### Comparing crystals that contain indium by mean nearest-neighbour distance and formation energy

Here we collect 7 crystals that contain indium and their mean nearest-neighbour distance and formation energy. Every value was calculated with PBEsol, using VASP 6.6.1.

| crystal | mean nearest-neighbour distance (Å) | formation energy (eV/atom) |
|---|---|---|
| Ba2NbInO6 (P4/mmm) | 2.17 | -2.6572 |
| KLi2InF6 (Fm-3m) | 2.32 | -2.3718 |
| YSc3InN5 (Cmmm) | 2.25 | -1.5300 |
| AlIn3P4 (I2_12_12_1) | 2.46 | -0.2909 |
| AlGaIn4As6 (Cm) | 2.52 | -0.2464 |
| In3As2P (Cmc2_1) | 2.58 | -0.1874 |
| In4Sb3As (P3m1) | 2.75 | -0.0800 |

The largest mean nearest-neighbour distance in the table belongs to In4Sb3As (2.75 Å), the smallest mean nearest-neighbour distance to Ba2NbInO6 (2.17 Å). On the whole, the mean nearest-neighbour distance and the formation energy go up together: a larger mean nearest-neighbour distance tends to come with a higher formation energy. KLi2InF6 and YSc3InN5 do not follow this. The mean nearest-neighbour distance of KLi2InF6 is larger (2.32 Å versus 2.25 Å), but its formation energy of -2.3718 eV/atom is lower than the -1.5300 eV/atom of YSc3InN5.